The table lists the formation energy and minimum direct gap of 6 crystals that contain calcium, calculated with PBEsol in VASP. Mean atomic masses follow from the composition and are not outputs of the calculations.

| crystal | structure | mean atomic mass (u) | formation energy (eV/atom) | minimum direct gap (eV) |
|---|---|---|---|---|
| Ca8Bi3AsO2 | Amm2 | 75.32 | -1.6218 | 1.1 |
| Ca5S4O | I4/mmm | 34.46 | -2.2726 | 2.1 |
| CaTi2PbO6 | Amm2 | 43.90 | -2.8192 | 2.6 |
| Ca3Zr2HfO9 | Cmmm | 41.68 | -3.2841 | 3.7 |
| BaCaZrHfO6 | Pmmm | 54.31 | -3.3624 | 3.4 |
| Ca2PbF6 | P-3m1 | 44.59 | -3.4134 | 4.9 |

The formation energy spans from -3.4134 eV/atom for Ca2PbF6 to -1.6218 eV/atom for Ca8Bi3AsO2. A higher formation energy mostly goes with a smaller minimum direct gap. Compared with BaCaZrHfO6, Ca3Zr2HfO9 has a higher formation energy, -3.2841 eV/atom against -3.3624 eV/atom, and nevertheless a larger minimum direct gap, 3.7 eV against 3.4 eV.